## Table of density and lattice parameter a for crystals with the rock-salt structure

The workflow computed density and lattice parameter a for 17 crystals with the rock-salt structure. It used vdW-DF-cx as the method and SIESTA as the program. The results are collected in the following table.

| crystal | density (g/cm³) | a (Å) |
|---|---|---|
| LaSb | 6.4 | 6.48 |
| LuBi | 10.9 | 6.15 |
| LaAs | 6.1 | 6.15 |
| SnSe | 5.9 | 6.05 |
| PbS | 7.5 | 5.96 |
| NaSi | 1.7 | 5.87 |
| LaS | 5.7 | 5.85 |
| NaCl | 2.1 | 5.68 |
| GeSe | 5.5 | 5.67 |
| MgSe | 4.1 | 5.52 |
| NaF | 2.7 | 4.71 |
| HfC | 12.8 | 4.63 |
| ScN | 4.3 | 4.48 |
| TaC | 14.5 | 4.46 |
| TaN | 15.3 | 4.39 |
| ZnO | 6.9 | 4.28 |
| VC | 5.9 | 4.14 |

The density does not follow the lattice parameter a in any clear way here. The density is highest for TaN (15.3 g/cm³) and lowest for NaSi (1.7 g/cm³).